### Survey of layer spacing, effective electron mass and band gap across sheets that contain chlorine

The table lists 6 sheets that contain chlorine with their layer spacing, effective electron mass and band gap. All values were calculated with PBE+D3(BJ) in GPAW 26.7.0.

\begin{tabular}{lrrrr}
\hline
crystal & form & layer spacing (Å) & electron mass (mₑ) & band gap (eV) \\
\hline
MgCl2 & 3 layers & 5.871 & 0.371 & 5.81 \\
CdCl2 & 2 layers & 5.902 & 0.416 & 3.73 \\
AlAgCl4 & 2 layers & 5.680 & 0.402 & 3.04 \\
Cd2I3Cl & 2 layers & 6.796 & 0.440 & 2.09 \\
TiPbCl6 & 2 layers & 5.506 & 4.932 & 1.96 \\
CuTe2Cl & 2 layers & 5.299 & 2.684 & 0.60 \\
\hline
\end{tabular}

Crystals with a larger band gap tend to have a smaller effective electron mass. The rule is not strict. Not every pair follows this. CdCl2 has a band gap of 3.73 eV, and AlAgCl4 one of 3.04 eV. The effective electron mass of CdCl2 is larger, however, at 0.416 mₑ compared with 0.402 mₑ. At the top of the range lies TiPbCl6, with an effective electron mass of 4.932 mₑ. At the bottom lies MgCl2, with 0.371 mₑ.